Calculations with PBEsol, carried out in the unnamed plane-wave code, provide the volume per atom, basal-plane lattice thermal conductivity at 300 K and density of the 9 crystals that contain phosphorus listed below.

```
crystal      structure  volume per atom (Å³)  basal-plane lattice thermal conductivity at 300 K (W/(m K))  density (g/cm³)
AlGa3P4            R3m                 20.20                                                        55.57              3.7
Ga3AsP2          P-4m2                 20.92                                                        37.37              4.6
Ga5SbAsP3          R3m                 22.20                                                        22.21              4.8
Ga2InAs2P         P3m1                 23.55                                                        17.09              5.1
Ga2In4As3P3       P3m1                 24.95                                                        16.73              5.1
Ga5Sb3P2           R3m                 25.06                                                        16.82              5.1
CdPbP2           I-42d                 26.50                                                        14.60              6.0
In2AsP            P3m1                 26.74                                                        29.83              5.2
In6SbAs4P         P3m1                 28.73                                                        11.14              5.5
```

A tendency is apparent: where the basal-plane lattice thermal conductivity at 300 K is higher, the density is usually lower. This does not hold for In2AsP and Ga2InAs2P. The basal-plane lattice thermal conductivity at 300 K is 29.83 W/(m K) for In2AsP and 17.09 W/(m K) for Ga2InAs2P, whereas the density is 5.2 g/cm³ for In2AsP and 5.1 g/cm³ for Ga2InAs2P, so that the density of In2AsP is higher. The basal-plane lattice thermal conductivity at 300 K ranges from 11.14 W/(m K) for In6SbAs4P to 55.57 W/(m K) for AlGa3P4.